For 13 crystals of two elements, the density of states near the Fermi level and Fermi velocity were calculated with optB88-vdW, using VASP 6.6.1, and are listed below. The crystal structures were relaxed beforehand with PBEsol. The mean atomic mass follows from the chemical formula and is not a result of the calculations.

```
crystal	structure	mean atomic mass (u)	DOS within 0.2 eV of the Fermi level (states/eV per atom)	mean Fermi velocity (×10⁵ m/s)
InHg2	I4/mmm	172.0	0.35	12.75
CuIr	R-3m	127.9	1.11	3.82
WMo2	Fmmm	125.2	0.59	7.42
NiW	CsCl type	121.3	1.30	3.31
CoPd	WC type	82.7	1.04	3.28
NiPd	CsCl type	82.6	1.63	3.09
TaSi2	I4/mmm	79.0	0.28	7.46
BaSi2	P6/mmm	64.5	0.59	5.42
FeNi	CsCl type	57.3	1.51	2.46
MoN	NiAs type	55.0	0.82	3.53
NbN	NiAs type	53.5	0.20	4.63
VSi2	I4/mmm	35.7	0.41	4.94
MnB	Cmcm	32.9	0.65	2.57
```

The Fermi velocity and the density of states near the Fermi level tend to move in opposite directions: where the Fermi velocity is higher, the density of states near the Fermi level is mostly lower. Compared with MnB, CuIr has a higher Fermi velocity (3.82 ×10⁵ m/s against 2.57 ×10⁵ m/s) but a density of states near the Fermi level that is higher (1.11 states/eV per atom against 0.65 states/eV per atom). This pair runs against the tendency. The mean density of states near the Fermi level is 1.48 states/eV per atom among the 3 crystals that contain nickel and 0.60 states/eV per atom among the others. Of all entries, NiPd has the highest density of states near the Fermi level (1.63 states/eV per atom) and NbN the lowest density of states near the Fermi level (0.20 states/eV per atom).